**Table of density and mean nearest-neighbour distance for crystals of four elements**

Calculations with MACE-MPA-0 in MACE 0.3.16 give the density and mean nearest-neighbour distance of the 12 crystals of four elements shown in the table. Mean atomic masses derive from the formulas, not from the calculations.

```
crystal             density (g/cm³)  mean nearest-neighbour distance (Å)  mean atomic mass (u)
Ga6SbAs2P3 (Pm)                4.69                                 2.42                  65.2
Ga5SbAs2P2 (Cm)                4.82                                 2.43                  68.2
Al3Ga2As3P2 (Cm)               3.77                                 2.41                  50.7
LaZn2InAs (P4/nmm)             6.78                                 2.78                  91.9
Ba2YRuO6 (Fm-3m)               6.17                                 2.21                  56.1
K3NaBr2O (I4mm)                2.46                                 2.64                  45.2
PtRuSiGe (Pmc2_1)             10.81                                 2.42                  99.2
YNbSN2 (P-6m2)                 5.27                                 2.23                  48.4
Ga3In3Sb2As4 (Pm)              5.27                                 2.58                  91.4
Sr2FeO3F (P4/nmm)              4.83                                 2.19                  42.6
Co2Pt2SiGe (P-6m2)            12.53                                 2.46                 101.5
Ta2NbWC4 (P-6m2)              12.71                                 2.24                  85.8
```

Crystals with a higher mean atomic mass generally have a higher density. The tendency does not hold for Ga6SbAs2P3 and YNbSN2: the mean atomic mass of Ga6SbAs2P3 is higher (65.2 u against 48.4 u), while its density is lower (4.69 g/cm³ against 5.27 g/cm³). More room per atom, 23.087 Å³ in Ga6SbAs2P3 against 15.233 Å³ in YNbSN2, accounts for the lower density of Ga6SbAs2P3, despite its heavier atoms.